MACE calculations with MACE-MPA-0 supplied the bulk modulus, density, Young's modulus and minimum optical phonon frequency of the 7 crystals that contain oxygen tabulated below.

| crystal | bulk modulus (GPa) | density (g/cm³) | Young's modulus (GPa) | min. optical phonon at Γ (cm⁻¹) |
|---|---|---|---|---|
| TiSnS2O2 (Cmmm) | 84 | 4.53 | 119 | -255.33 |
| Na2CdSnO4 (P-6m2) | 64 | 4.58 | 60 | 57.77 |
| Mg2NbGeO6 (R3) | 134 | 4.75 | 171 | 140.21 |
| In4PIO4 (C2/m) | 66 | 5.78 | 58 | -97.66 |
| Ba2CaNb3O9 (Cmmm) | 165 | 5.87 | 158 | -122.67 |
| Zr3Hf3N4O6 (Cm) | 176 | 6.92 | 199 | 90.74 |
| Hf3WO8 (Pmmm) | 268 | 10.81 | 288 | -133.76 |

In this set the density is highest for Hf3WO8 (10.81 g/cm³) and lowest for TiSnS2O2 (4.53 g/cm³). The bulk modulus and the density mostly rise together in this table. TiSnS2O2 runs against this tendency: its bulk modulus of 84 GPa is higher than that of Na2CdSnO4 (64 GPa), yet its density, 4.53 g/cm³, is lower than the 4.58 g/cm³ of Na2CdSnO4.

Where a phonon frequency in the table is negative, it should be read as imaginary. The structure in that case is not stable in this form.